Films that contain platinum compared by mean nearest-neighbour distance and surface energy

We calculated the mean nearest-neighbour distance and surface energy for 12 films that contain platinum with MACE-MPA-0 in MACE, and the results are listed below.

| crystal | crystal structure | film | mean nearest-neighbour distance (Å) | surface energy (J/m²) |
|---|---|---|---|---|
| SrIn2Pt(001) | Cmcm | 7.9 Å | 2.8522 | 0.724 |
| CdPtPb(110) | half-Heusler | 9.2 Å | 2.8146 | 0.528 |
| Pt4Ir(001) | I4/m | 5.9 Å | 2.7128 | 2.029 |
| FePt(101) | P4/mmm | 10.9 Å | 2.6505 | 1.723 |
| LiPt(11-20) | WC type | 4.1 Å | 2.6418 | 1.513 |
| Ni3Pt(111) | Cu3Au type | 10.6 Å | 2.5478 | 1.851 |
| Cu5Pt(100) | C2/m | 10.5 Å | 2.5466 | 1.450 |
| Fe3CoNiPt(010) | Amm2 | 5.6 Å | 2.5234 | 2.175 |
| PdPtSi2(010) | Pmc2_1 | 12.2 Å | 2.4138 | 1.748 |
| CoPtW2P2(100) | Pmn2_1 | 7.9 Å | 2.3056 | 1.602 |
| Pt4B(0001) | R-3m | 21.0 Å | 2.2662 | 1.232 |
| Cs2PtC2(11-20) | P-3m1 | 5.8 Å | 2.2137 | 0.133 |

If you compare the mean nearest-neighbour distance with the surface energy, no clear pattern shows up in this table.